Computed electron–phonon coupling constant, mean nearest-neighbour distance and phonon-limited resistivity at 300 K for crystals that contain zirconium

Calculations with r2SCAN in the unnamed code gave the electron–phonon coupling constant, mean nearest-neighbour distance and phonon-limited resistivity at 300 K of 11 crystals that contain zirconium, which are collected in the table below.

```
crystal             electron–phonon coupling λ  mean nearest-neighbour distance (Å)  resistivity from phonons at 300 K (μΩ cm)
ZrHf3N4 (P4/mmm)                           0.9                               2.2566                                       16.6
ZrHf3N4 (I4/mmm)                           0.9                               2.2564                                       16.6
Zr2CN (P4/mmm)                             0.5                               2.3243                                       14.6
ZrNb3Al2C2 (P3m1)                          0.4                               2.3721                                       30.9
Y3ZrN4 (Cmmm)                              0.3                               2.3616                                       16.5
ZrTiTaSi6 (P2)                             0.3                               2.5852                                       14.2
Zr3N (P6_322)                              0.2                               2.2670                                       55.6
ZrH2 (I4/mmm)                              0.2                               2.0803                                       14.6
ZrW2 (cubic Laves)                         0.2                               2.8528                                       11.5
ZrRu (CsCl type)                           0.2                               2.8231                                        6.2
ZrOs (CsCl type)                           0.1                               2.8341                                        4.2
```

Of the crystals in the table, ZrW2 had the largest mean nearest-neighbour distance, at 2.8528 Å, and ZrH2 the smallest, at 2.0803 Å. Crystals with a higher phonon-limited resistivity at 300 K tended to have a smaller mean nearest-neighbour distance. This tendency did not hold for ZrNb3Al2C2 and ZrH2. Although ZrNb3Al2C2 had the higher phonon-limited resistivity at 300 K (30.9 μΩ cm against 14.6 μΩ cm), its mean nearest-neighbour distance of 2.3721 Å was larger than the 2.0803 Å of ZrH2.